This table covers 8 crystals that contain sulfur. Its columns hold the band gap and effective electron mass, which we obtain from PBEsol calculations in GPAW.

```
crystal             band gap (eV)  electron mass (mₑ)
Ba3V4Pb3S16 (C2/m)           0.87               0.947
LuScB2S6 (R-3)               1.56               0.936
La2Se2S (P-6m2)              1.15               0.876
NbTl3Se2S2 (Fmm2)            1.49               0.703
MgCdSeS (Pmm2)               1.57               0.164
Zn4S3O (Cm)                  0.68               0.156
Mg5ZnHg2Te4S4 (P1)           0.41               0.125
Zn5CdSe3S3 (Cm)              1.36               0.123
```

MgCdSeS has the largest band gap in the table, 1.57 eV, and Mg5ZnHg2Te4S4 has the smallest band gap, 0.41 eV. Knowing the effective electron mass of a crystal in this table tells us little about its band gap.